In the table that follows, 8 crystals of space group P4_2/mnm are listed together with their linear thermal expansion coefficient at 300 K, band gap and Grüneisen parameter. These values were not measured but calculated, with r2SCAN in VASP.

```
crystal  linear thermal expansion at 300 K (×10⁻⁶/K)  band gap (eV)  Grüneisen parameter at 300 K
Ge                                                 6           1.20                         0.710
MgO                                                5           4.17                         0.681
GaP                                                5           1.43                         0.655
BeO                                                5           8.05                         0.926
InP                                                4           1.18                         0.571
AlAs                                               4           1.78                         0.550
GaN                                                3           2.30                         0.764
AlN                                                3           4.53                         0.729
```

The values of the band gap spanned the range between InP, with 1.18 eV, and BeO, with 8.05 eV. Crystals with a larger Grüneisen parameter tended to have a larger band gap as well. This did not hold for Ge and AlAs. The Grüneisen parameter of Ge was larger (0.710 against 0.550), while its band gap was smaller (1.20 eV against 1.78 eV).